The table below lists the outward shift of the neighbours and gap between filled and empty levels of 10 point defects in crystals that contain magnesium, all calculated with PBEsol in Quantum ESPRESSO.

| crystal | crystal structure | defect | mean outward shift of neighbours (Å) | gap between filled and empty levels (eV) |
|---|---|---|---|---|
| NaMgVO4 | Cmcm | V-on-Mg antisite, cell of 28 atoms | −0.075 | 0.315 |
| Mg2SiGeN4 | P2_1 | Mg vacancy (site 2 of 2), cell of 31 atoms | 0.152 | 0.000 |
| MgZnSn2O6 | R3 | Sn-on-Mg antisite, cell of 40 atoms | 0.104 | 0.588 |
| Mg2Ti3O8 | P6_3mc | Mg vacancy (6-fold site), cell of 25 atoms | 0.123 | 0.000 |
| CaMgO4 | P2_1/c | Ca vacancy, cell of 23 atoms | 0.307 | 0.000 |
| MgZnO2 | P4/mmm | Mg-on-Zn antisite, −0.75% biaxial strain in the (001) plane, cell of 32 atoms | −0.022 | 1.880 |
| Li6MgF8 | Fm-3m | F vacancy (5-fold site), cell of 29 atoms | 0.066 | 0.865 |
| MgSb2O6 | P4_2/mnm | Sb-on-Mg antisite, cell of 36 atoms | 0.097 | 0.000 |
| MgPb2Te2Se | P3m1 | Se-on-Pb antisite (next to 3 Se and 3 Te), cell of 24 atoms | 0.124 | 0.314 |
| MgZnCd3Te5 | Cm | Mg-on-Cd antisite (site 2 of 3), cell of 30 atoms | −0.027 | 1.099 |

Among these crystals, the Ca vacancy in CaMgO4 has the largest outward shift of the neighbours, 0.307 Å, and the V-on-Mg antisite in NaMgVO4 the smallest outward shift of the neighbours, −0.075 Å. In most cases, a larger gap between filled and empty levels goes together with a smaller outward shift of the neighbours. One deviation concerns the Se-on-Pb antisite in MgPb2Te2Se and the Sb-on-Mg antisite in MgSb2O6, where the gap between filled and empty levels is larger for the Se-on-Pb antisite in MgPb2Te2Se (0.314 eV, compared with 0.000 eV for the Sb-on-Mg antisite in MgSb2O6) but the outward shift of the neighbours of the Se-on-Pb antisite in MgPb2Te2Se (0.124 Å) is larger than that of the Sb-on-Mg antisite in MgSb2O6 (0.097 Å). For the V-on-Mg antisite in NaMgVO4 and the Se-on-Pb antisite in MgPb2Te2Se, the gap between filled and empty levels is nearly identical (0.315 eV and 0.314 eV), whereas the outward shift of the neighbours differs markedly (−0.075 Å and 0.124 Å).